**Results for crystals that contain selenium: minimum direct gaps**

The table lists the minimum direct gaps of 15 crystals that contain selenium, calculated with LDA in GPAW. The crystal structures were relaxed beforehand with a different method, PBE. No calculation is needed for the mean atomic mass, which follows from the formula.

```json
[
  {"crystal": "Cd3Te2Se (Imm2)", "mean atomic mass (u)": 111.9, "minimum direct gap (eV)": 0.2},
  {"crystal": "ZnCd3Te2Se2 (Cmm2)", "mean atomic mass (u)": 102.0, "minimum direct gap (eV)": 0.2},
  {"crystal": "Zn2TeSe (P3m1)", "mean atomic mass (u)": 84.3, "minimum direct gap (eV)": 0.2},
  {"crystal": "GeSnSb4Se8 (Cm)", "mean atomic mass (u)": 93.6, "minimum direct gap (eV)": 0.3},
  {"crystal": "ZnCdTeSe (Pm)", "mean atomic mass (u)": 96.1, "minimum direct gap (eV)": 0.3},
  {"crystal": "ZnCd3Se3S (R3m)", "mean atomic mass (u)": 83.9, "minimum direct gap (eV)": 0.4},
  {"crystal": "Pb6Te3Se2S (C2)", "mean atomic mass (u)": 151.3, "minimum direct gap (eV)": 0.4},
  {"crystal": "MgCd5Se3S3 (P3m1)", "mean atomic mass (u)": 76.6, "minimum direct gap (eV)": 0.6},
  {"crystal": "Zn3Sn5SeS7 (P3m1)", "mean atomic mass (u)": 68.3, "minimum direct gap (eV)": 0.7},
  {"crystal": "MgCd2Se3 (P6_3mc)", "mean atomic mass (u)": 81.0, "minimum direct gap (eV)": 0.7},
  {"crystal": "Zn3Pb5SeS7 (P3m1)", "mean atomic mass (u)": 96.0, "minimum direct gap (eV)": 1.1},
  {"crystal": "Zn2SeS (R3m)", "mean atomic mass (u)": 60.4, "minimum direct gap (eV)": 1.1},
  {"crystal": "AlH3Se3 (P2_12_12_1)", "mean atomic mass (u)": 38.1, "minimum direct gap (eV)": 1.6},
  {"crystal": "Mg5Zn3SeS7 (P3m1)", "mean atomic mass (u)": 38.8, "minimum direct gap (eV)": 1.7},
  {"crystal": "Sr3Se2S (P-6m2)", "mean atomic mass (u)": 75.5, "minimum direct gap (eV)": 2.4}
]
```

Most crystals with a higher mean atomic mass show a smaller minimum direct gap. One exception is Pb6Te3Se2S against Zn2TeSe: Pb6Te3Se2S has the higher mean atomic mass (151.3 u against 84.3 u), yet its minimum direct gap is larger (0.4 eV against 0.2 eV).

Another deviation occurs between Zn3Pb5SeS7 and MgCd5Se3S3. The mean atomic mass is higher for Zn3Pb5SeS7 (96.0 u) than for MgCd5Se3S3 (76.6 u), whereas the minimum direct gap is larger for Zn3Pb5SeS7 (1.1 eV) than for MgCd5Se3S3 (0.6 eV). The mean atomic mass of MgCd5Se3S3, 76.6 u, is close to that of Sr3Se2S, 75.5 u. Their minimum direct gaps differ clearly: 0.6 eV against 2.4 eV. Mean minimum direct gap: 0.3 eV for the 5 crystals that contain tellurium, 1.1 eV for the rest.